# Results: mean nearest-neighbour distance and surface energy for films that contain zirconium

I ran MACE-MPA-0 calculations in MACE for 10 films that contain zirconium and collected their mean nearest-neighbour distance and surface energy in the table below.

```
crystal          crystal structure    film  mean nearest-neighbour distance (Å)  surface energy (J/m²)
ZrGeSb(101)                 P4/nmm   3.5 Å                               2.8162                    1.0
Zr2CuOs(110)                P4/mmm   4.6 Å                               2.7106                    1.5
ZrSiC2(10-10)               P6_3mc  11.5 Å                               1.9397                    0.4
Li2ZrO3(010)                  C2/c  13.6 Å                               2.0370                    2.1
ZrHfCN(100)                 Pmn2_1   6.4 Å                               2.1586                    2.6
ZrHfC2(10-10)                 R-3m   3.8 Å                               2.1705                    2.9
ZrTi2N3(110)                I4/mmm   6.5 Å                               2.0978                    1.3
Zr2Ti2NbN5(100)               C2/m  13.4 Å                               2.1188                    2.4
Zr2TeSO2(100)                 P2_1  11.6 Å                               2.2601                    0.6
ZrNbC2(11-20)                 R-3m   8.0 Å                               2.1920                    2.9
```

I get the largest mean nearest-neighbour distance for ZrGeSb(101), at 2.8162 Å, and the smallest mean nearest-neighbour distance for ZrSiC2(10-10), at 1.9397 Å. The surface energy and the mean nearest-neighbour distance do not appear to be related in any clear way here.